# Worked example: density and mean nearest-neighbour distance of crystals of space group Cm that contain antimony

The density and mean nearest-neighbour distance of 11 crystals of space group Cm that contain antimony were calculated with MACE-MPA-0 in MACE 0.3.16, and the results are collected in the following table.

| crystal | density (g/cm³) | mean nearest-neighbour distance (Å) |
|---|---|---|
| Bi3SbTe3Se3 | 6.822 | 2.9643 |
| Bi2Sb2PClO4 | 6.783 | 2.2966 |
| GaB5Sb6 | 5.857 | 2.3234 |
| GeSnSb2Te3Se2 | 5.665 | 2.8101 |
| Ga3InSb4 | 5.382 | 2.7042 |
| GeSnSb2TeSe4 | 5.344 | 2.7060 |
| Ga3In2Sb2As3 | 5.280 | 2.5787 |
| Al3GaIn2Sb6 | 4.840 | 2.7078 |
| Al2GaSb3As4P2 | 4.788 | 2.5076 |
| Al3GaSbAs2P | 3.914 | 2.4469 |
| Al8In2Sb2As3P5 | 3.697 | 2.4416 |

Of all the crystals in the table, Bi3SbTe3Se3 has the highest density, 6.822 g/cm³, and Al8In2Sb2As3P5 the lowest, 3.697 g/cm³. Sorting the crystals by density leaves the mean nearest-neighbour distance scattered, so within this table the two are not clearly related. Among the crystals, 4 contain aluminium. Their mean density is 4.310 g/cm³, against 5.876 g/cm³ for the others. A similar density does not guarantee a similar mean nearest-neighbour distance. For Bi3SbTe3Se3 and Bi2Sb2PClO4 the density is 6.822 g/cm³ and 6.783 g/cm³, but the mean nearest-neighbour distance is 2.9643 Å and 2.2966 Å.